### Table of substitution energy and change in volume per atom for point defects in crystals that contain copper

This step of the workflow collects the substitution energy and change in volume per atom of 7 point defects in crystals that contain copper, each calculated with PET-OMAD-S+D3(BJ) using UPET.

```
crystal	crystal structure	defect	substitution energy (eV)	change in volume (%)
Ga3InCu4O8	P2/m	Al-doped, cell of 32 atoms	-2.72	-1.05
ZnCu2GeS4	I-42m	Ga-doped, cell of 40 atoms	-0.78	-0.06
Cu2ZnSnS4	I-42m	Ga-doped, cell of 32 atoms	0.45	0.53
InCuSe2	I-42d	Zn-doped, cell of 40 atoms	-0.46	0.83
CuInS2	I-42d	Se-doped, cell of 32 atoms	1.85	1.68
Cu2ZnSnSe4	I-4	Al-doped, cell of 32 atoms	-0.20	2.33
GaInCu2O4	P-3m1	Hg-doped, cell of 32 atoms	4.26	4.34
```

The substitution energy mostly follows the change in volume per atom, so that a larger change in volume per atom tends to come with a higher substitution energy. One exception is Zn-doped InCuSe2 compared with Ga-doped Cu2ZnSnS4: its change in volume per atom is larger, 0.83 % against 0.53 %, but its substitution energy of −0.46 eV is lower than the 0.45 eV of Ga-doped Cu2ZnSnS4. The substitution energy ranges from −2.72 eV for Al-doped Ga3InCu4O8 to 4.26 eV for Hg-doped GaInCu2O4.

Defect energies in this workflow are for neutral defects, where atoms are exchanged with the pure elements.